**Exercise: longitudinal speed of sound and basal-plane phonon-limited resistivity at 300 K for a set of crystals of space group R-3m**

For this exercise, the longitudinal speed of sound and basal-plane phonon-limited resistivity at 300 K of 17 crystals of space group R-3m were calculated with PBEsol, using the unnamed plane-wave code, and collected in the table below.

| crystal | longitudinal speed of sound (km/s) | basal-plane phonon-limited resistivity at 300 K (μΩ cm) |
|---|---|---|
| AlAg | 4.5 | 6.7 |
| Hf2GaC | 4.9 | 12.0 |
| NbW4 | 5.3 | 4.3 |
| HfNbSi2 | 5.3 | 43.6 |
| Hf2Al3Pd | 5.3 | 44.0 |
| ZrTaSi2 | 5.4 | 46.5 |
| Hf2CO | 5.4 | 13.5 |
| Ta2Mo3 | 5.4 | 5.2 |
| Nb2AlN | 5.7 | 59.0 |
| Sc2GeS | 5.8 | 30.7 |
| Sc2AsO | 6.5 | 63.7 |
| ScHfN2 | 7.3 | 9.8 |
| V2AlC | 7.5 | 31.3 |
| NbAlC2 | 8.7 | 19.9 |
| ScZrN2 | 8.9 | 11.3 |
| Ti2CO | 9.1 | 10.5 |
| ScTiN2 | 10.1 | 13.5 |

The basal-plane phonon-limited resistivity at 300 K was highest for Sc2AsO and lowest for NbW4, with values of 63.7 μΩ cm and 4.3 μΩ cm. We found no clear connection between basal-plane phonon-limited resistivity at 300 K and longitudinal speed of sound among these crystals. With only one element exchanged for its heavier group partner at each step, the basal-plane phonon-limited resistivity at 300 K went down every time: ScTiN2 13.5 μΩ cm, ScZrN2 11.3 μΩ cm, ScHfN2 9.8 μΩ cm.